Each row gives the calculated extinction coefficient at 193 nm and effective electron mass for one of 12 crystals of two elements. The calculations used rev-vdW-DF2, run in VASP 6.6.1.

| crystal | extinction coefficient at 193 nm | electron mass (mₑ) |
|---|---|---|
| SnS2 (P6_3mc) | 2.826 | 0.364 |
| SiS2 (CdI2 type) | 2.796 | 0.370 |
| WSe2 (P6_3/mmc) | 2.379 | 0.480 |
| ZrS2 (CdI2 type) | 2.163 | 0.595 |
| MoSe2 (P6_3/mmc) | 2.044 | 0.557 |
| SnS (Cmcm) | 1.998 | 0.203 |
| SnSe (Pnma) | 1.840 | 0.146 |
| P2S3 (Pnma) | 1.836 | 0.343 |
| Sb2S3 (Pnma) | 1.827 | 0.435 |
| PbO (Pbcm) | 1.649 | 0.326 |
| RuO4 (C2/c) | 0.795 | 2.444 |
| AuCl3 (P2_1/c) | 0.271 | 1.769 |

The data give no clear trend of extinction coefficient at 193 nm with effective electron mass. Crystals that contain sulfur, 6 in number, show a mean extinction coefficient at 193 nm of 2.241, while the others show 1.496.